Density of states near the Fermi level and maximum atomic spin moment for a set of point defects in crystals that contain manganese

This file holds density of states near the Fermi level and maximum atomic spin moment for 8 point defects in crystals that contain manganese. The values come from r2SCAN calculations run in GPAW.

```
crystal,crystal structure,defect,DOS within 0.4 eV of the Fermi level (states/eV per atom),max. spin moment of an atom (μB)
Mn2Ni5Pt,P4/mmm,20% Cu,0.588,3.667
Ba2MnMoO6,Fm-3m,25% Rb,0.119,4.023
MnPtSb,half-Heusler,"Pt vacancy, cell of 23 atoms",0.329,4.077
MnB2,P6/mmm,"Cd-doped, cell of 24 atoms",0.215,3.376
MnAuSn,half-Heusler,25% Zn,0.326,4.128
MnAlGe,P4/nmm,"Al-on-Ge antisite, cell of 24 atoms",0.324,2.432
MnSi,P2_13,"Si-on-Mn antisite, cell of 32 atoms",0.464,2.159
MnInCu4,P6_3mc,"Mn-on-In antisite, cell of 36 atoms",0.335,4.083
```

MnAuSn with 25% Zn has the largest maximum atomic spin moment in the table, 4.128 μB. The Si-on-Mn antisite in MnSi has the smallest maximum atomic spin moment, 2.159 μB. Knowing the density of states near the Fermi level of a crystal here does not help predict its maximum atomic spin moment.